What follows is a table of 6 point defects in crystals that contain ruthenium with their maximum shift of a host atom and outward shift of the neighbours, each value calculated with GFN1-xTB in tblite.

| crystal | crystal structure | defect | max. shift of a host atom (Å) | mean outward shift of neighbours (Å) |
|---|---|---|---|---|
| Ru3PbO8 | Cmmm | O vacancy (next to 1 O, 1 Pb and 2 Ru), cell of 23 atoms | 0.817 | −0.29 |
| RuO2 | P4_2/mnm | Ru vacancy, +1% biaxial strain in the (001) plane, cell of 23 atoms | 0.299 | 0.27 |
| TiRu3O8 | R-3 | O vacancy (next to 2 Ru and 1 Ti), cell of 23 atoms | 0.250 | 0.12 |
| IrRu3O8 | C2/m | O vacancy (site 3 of 3), cell of 23 atoms | 0.123 | −0.11 |
| Nb7Ru | I4/mmm | Ru vacancy, cell of 31 atoms | 0.064 | 0.06 |
| Ru | fcc | Ru vacancy, cell of 26 atoms | 0.031 | 0.03 |

Between the outward shift of the neighbours and the maximum shift of a host atom I can see no clear relation in this table. The maximum shift of a host atom ranges from 0.031 Å for the Ru vacancy in Ru up to 0.817 Å for the O vacancy in Ru3PbO8.